**Calculated values of Poisson's ratio and Young's modulus, crystals of the Cu3Au type**

For 13 crystals of the Cu3Au type, the Poisson's ratio and Young's modulus were calculated with PBEsol in GPAW. The results are given below. No calculation is needed for the mean atomic mass, which is fixed by the formula.

| crystal | mean atomic mass (u) | Poisson's ratio | Young's modulus (GPa) |
|---|---|---|---|
| TaZn3 | 94 | 0.265 | 210.05 |
| NiCu3 | 62 | 0.353 | 165.43 |
| YPt3 | 169 | 0.310 | 221.75 |
| TaCo3 | 89 | 0.267 | 388.83 |
| Ru3Sb | 106 | 0.368 | 201.13 |
| AlPd3 | 87 | 0.352 | 173.70 |
| Pd3Pb | 132 | 0.347 | 146.73 |
| InCd3 | 113 | 0.453 | 16.01 |
| VZn3 | 62 | 0.266 | 191.81 |
| NbZn3 | 72 | 0.256 | 206.57 |
| Ni3Sn | 74 | 0.298 | 232.91 |
| LaSc3 | 68 | 0.348 | 41.86 |
| FeCu3 | 62 | 0.390 | 108.20 |

The largest and smallest values of Young's modulus are found for TaCo3 (388.83 GPa) and InCd3 (16.01 GPa) respectively. As a rule, the Young's modulus falls as the Poisson's ratio rises, although individual crystals deviate. One exception is Ru3Sb compared with Pd3Pb. Its Poisson's ratio of 0.368 exceeds the 0.347 of Pd3Pb, while its Young's modulus of 201.13 GPa is higher than the 146.73 GPa of Pd3Pb. The tendency also fails for YPt3 relative to VZn3. The Poisson's ratio of YPt3 is higher (0.310 compared with 0.266), whereas its Young's modulus is higher, with 221.75 GPa compared with 191.81 GPa. A close match in Poisson's ratio (0.267 for TaCo3, 0.266 for VZn3) does not carry over to Young's modulus, which is 388.83 GPa for TaCo3 and 191.81 GPa for VZn3.